Calculated formation energy, density of states near the Fermi level and density for crystals of three elements

For this table I ran SIESTA 5.4.2 with PBEsol on 16 crystals of three elements and took their formation energy, density of states near the Fermi level and density from the output. Keep in mind that the mean atomic mass is not a computed result. It is fixed by the composition.

```
crystal                mean atomic mass (u)  formation energy (eV/atom)  DOS within 0.2 eV of the Fermi level (states/eV per atom)  density (g/cm³)
GeSn2Pb (Pmm2)                          129                       0.146                                                        0.1             6.34
CoNiPt2 (P3m1)                          127                       0.019                                                        1.2            16.11
Y2In3Cd3 (P-6m2)                        107                      −0.095                                                        0.5             6.86
TiTaMo2 (Heusler)                       105                      −0.127                                                        1.2            10.96
MgSiP2 (R-3m)                            29                      −0.279                                                        0.4             2.86
Na2AuSn (F-43m)                          90                      −0.280                                                        0.3             7.11
Na6GeO (P-6m2)                           28                      −0.307                                                        0.3             2.11
Li2CuSn (F-43m)                          49                      −0.325                                                        0.3             5.38
Ti2GaSi (P6_3/mmc)                       48                      −0.336                                                        0.6             4.78
Ca2HgH6 (I4/mmm)                         32                      −0.382                                                        0.1             4.85
NbRuGe (P-6m2)                           89                      −0.404                                                        0.5             9.68
ZrTiH2 (Pmmm)                            35                      −0.505                                                        0.6             5.22
SrTaTe3 (P6_3/mmc)                      130                      −0.694                                                        0.4             7.12
CaAuBi (half-Heusler)                   149                      −0.707                                                        0.1             9.02
ScTiSi (P4/nmm)                          40                      −0.753                                                        0.9             3.79
Zr2CS (P6_3/mmc)                         57                      −1.588                                                        0.2             6.24
```

- Of all the crystals here, CoNiPt2 has the highest density, 16.11 g/cm³, and Na6GeO the lowest density, 2.11 g/cm³.
- There is a loose tendency for crystals with a higher density to have a higher mean atomic mass too.
- NbRuGe and GeSn2Pb don't fit the trend. Although NbRuGe has the higher density (9.68 g/cm³ versus 6.34 g/cm³), its mean atomic mass is lower: 89 u against 129 u.
- I should explain why GeSn2Pb is less dense than NbRuGe when its atoms are heavier. Its volume per atom is 33.9 Å³, compared with 15.2 Å³ for NbRuGe, and that outweighs the extra mass.
- Take GeSn2Pb and Zr2CS: the density hardly differs (6.34 g/cm³ against 6.24 g/cm³), while the mean atomic mass goes from 129 u to 57 u.